None of the numbers in this table were measured. They are the distance to the site's neighbours and change in volume per atom of 12 point defects in crystals that contain nitrogen, computed with GFN1-xTB in tblite.

```
crystal  crystal structure                                                                 defect  mean distance to neighbours (Å)  change in volume (%)
Ti2CN                 R-3m                                                                 25% Pb                           2.5841                  10.0
Ti7C2N5               C2/m                                                                  10% P                           2.3489                   4.7
Ti4CN                 Cmmm                                             Sn-doped, cell of 24 atoms                           2.2901                  -1.4
GaN               wurtzite  Sb-doped, +0.75% biaxial strain in the (0001) plane, cell of 36 atoms                           2.2498                   1.2
Ti4CN3                Cmmm                                                                8.33% F                           2.2184                   1.6
Ti4C3N               Pm-3m                                              O-doped, cell of 32 atoms                           2.1792                   0.4
TiN              rock salt                                                                 3.7% O                           2.1586                   0.3
Ti3CN2               P-3m1                                                                5.56% B                           2.1420                   0.7
ScTi3N4               Cmmm                                                                  25% C                           2.1230                   2.1
ScGa5N6                 R3                                              O-doped, cell of 24 atoms                           2.1204                   2.8
SiN2                  Pa-3                                             Na-doped, cell of 48 atoms                           2.1178                   1.3
BN             zinc blende                                             As-doped, cell of 54 atoms                           1.8455                   4.6
```

The largest change in volume per atom belongs to Ti2CN with 25% Pb (10.0 %), while Sn-doped Ti4CN has the smallest (-1.4 %). Knowing the distance to the site's neighbours of a crystal here tells us little about its change in volume per atom.